This table reports calculated formation energy, lattice parameter a and density for 15 crystals of space group P3m1 that contain tellurium. The calculations were made with optB88-vdW in CP2K.

| crystal | formation energy (eV/atom) | a (Å) | density (g/cm³) |
|---|---|---|---|
| Re2TeSe3 | 0.0581 | 3.4649 | 8.97 |
| W2Te3S | -0.1788 | 3.4904 | 8.84 |
| TaReTe2S2 | -0.4173 | 3.4928 | 8.30 |
| Mo2Te3S | -0.3629 | 3.5014 | 6.85 |
| ReWTe2Se2 | -0.0204 | 3.5061 | 8.94 |
| TiWTe2Se2 | -0.5201 | 3.5595 | 7.13 |
| Hf2TeSe2S | -1.4052 | 3.7776 | 7.20 |
| Sc6TeSe5 | -1.4853 | 3.8501 | 4.64 |
| HfTeSe | -1.1509 | 3.8876 | 7.42 |
| GeTeSe | -0.0554 | 4.1085 | 5.93 |
| Ge2SbAsTe5 | -0.0940 | 4.2937 | 5.96 |
| Bi2TeSe | -0.2729 | 4.4133 | 7.57 |
| ZnPbTe2 | -0.3889 | 4.4267 | 5.74 |
| Zn3HgTe4 | -0.3508 | 4.4607 | 5.91 |
| ZnCd2Hg3Te6 | -0.2462 | 4.6677 | 6.35 |

The table shows a general trend of smaller lattice parameters a in crystals with higher densities. ZnCd2Hg3Te6 does not fit this tendency: its density is higher than that of Sc6TeSe5 (6.35 g/cm³ against 4.64 g/cm³), yet its lattice parameter a is larger (4.6677 Å against 3.8501 Å).